**Calculated volume per atom, transverse speed of sound and longitudinal speed of sound of crystals that contain molybdenum**

The values below are calculated, not measured. They give the volume per atom, transverse speed of sound and longitudinal speed of sound of 8 crystals that contain molybdenum, from PET-OMat-S runs in UPET.

| crystal | volume per atom (Å³) | transverse speed of sound (km/s) | longitudinal speed of sound (km/s) |
|---|---|---|---|
| PtMo3 (Pm-3n) | 15.7 | 2.43 | 5.2 |
| RhRu3W2Mo2 (Pm) | 14.9 | 2.46 | 5.2 |
| NbMo (P4/nmm) | 16.9 | 2.57 | 5.6 |
| AlCu2Mo (P4/mmm) | 13.3 | 3.06 | 5.8 |
| NiRu2Mo (P-6m2) | 13.7 | 3.09 | 5.9 |
| RuMo (P4/mmm) | 14.8 | 3.05 | 6.0 |
| WMoSi4 (P2) | 13.6 | 4.04 | 6.9 |
| Hf2NbMo3N6 (P-62m) | 10.8 | 4.22 | 7.3 |

NbMo has the largest volume per atom in the table, 16.9 Å³. Hf2NbMo3N6 has the smallest, 10.8 Å³. The transverse speed of sound and the volume per atom tend to move in opposite ways. A higher transverse speed of sound usually comes with a smaller volume per atom. PtMo3 and NbMo are a counterexample. With 2.57 km/s against 2.43 km/s, NbMo has the higher transverse speed of sound. But its volume per atom is larger: 16.9 Å³, against 15.7 Å³ for PtMo3.